The table below lists the surface energy and mean nearest-neighbour distance of 8 films with (101) faces, which I calculated with SevenNet-l3i5 in SevenNet 0.13.0.

```
crystal,crystal structure,film,surface energy (J/m²),mean nearest-neighbour distance (Å)
NaBi(101),P4/mmm,16.9 Å,0.21,3.29
La2TeO2(101),I4/mmm,7.9 Å,0.65,2.50
CaCo2As2(101),I4/mmm,3.7 Å,0.93,2.41
NiRuSi4(101),P4/mmm,9.6 Å,1.15,2.34
Bi2SeO2(101),I4/mmm,3.7 Å,0.32,2.32
PtS(101),P4_2/mmc,12.1 Å,0.65,2.31
SnO2(101),rutile,8.0 Å,1.42,2.05
Cr3B2(101),P4/mbm,5.1 Å,4.28,1.96
```

Where the mean nearest-neighbour distance is larger, the surface energy is mostly lower. Compare CaCo2As2(101) and Bi2SeO2(101). The mean nearest-neighbour distance is 2.41 Å for CaCo2As2(101) and 2.32 Å for Bi2SeO2(101), the surface energy 0.93 J/m² and 0.32 J/m². Here the crystal with the larger mean nearest-neighbour distance has the higher surface energy, contrary to the trend.